For 8 crystals of space group Pnma, we calculated the minimum direct gaps with WC, using GPAW. The results are collected in the table. Before these calculations, the structures had been relaxed with another method, PBEsol. The column with the mean atomic mass was not calculated in the simulations but taken from the formula of each crystal.

<table>
<tr><th>crystal</th><th>minimum direct gap (eV)</th><th>mean atomic mass (u)</th></tr>
<tr><td>SiO2</td><td>5.753</td><td>20.0</td></tr>
<tr><td>NaMgF3</td><td>6.966</td><td>20.9</td></tr>
<tr><td>TiO2</td><td>3.276</td><td>26.6</td></tr>
<tr><td>ZrO2</td><td>4.262</td><td>41.1</td></tr>
<tr><td>SrHfO3</td><td>4.198</td><td>62.8</td></tr>
<tr><td>HfO2</td><td>4.769</td><td>70.2</td></tr>
<tr><td>PbCl2</td><td>3.877</td><td>92.7</td></tr>
<tr><td>Bi2Se3</td><td>0.886</td><td>131.0</td></tr>
</table>

Crystals with a larger minimum direct gap tend to have a lower mean atomic mass. Not every pair fits. Take HfO2 (minimum direct gap 4.769 eV, mean atomic mass 70.2 u) and TiO2 (minimum direct gap 3.276 eV, mean atomic mass 26.6 u): HfO2 has the larger minimum direct gap, yet its mean atomic mass is higher. The series TiO2 3.276 eV, ZrO2 4.262 eV, HfO2 4.769 eV replaces one element by the next one down its group, and each replacement raises the minimum direct gap. The minimum direct gap ranges from 0.886 eV for Bi2Se3 to 6.966 eV for NaMgF3.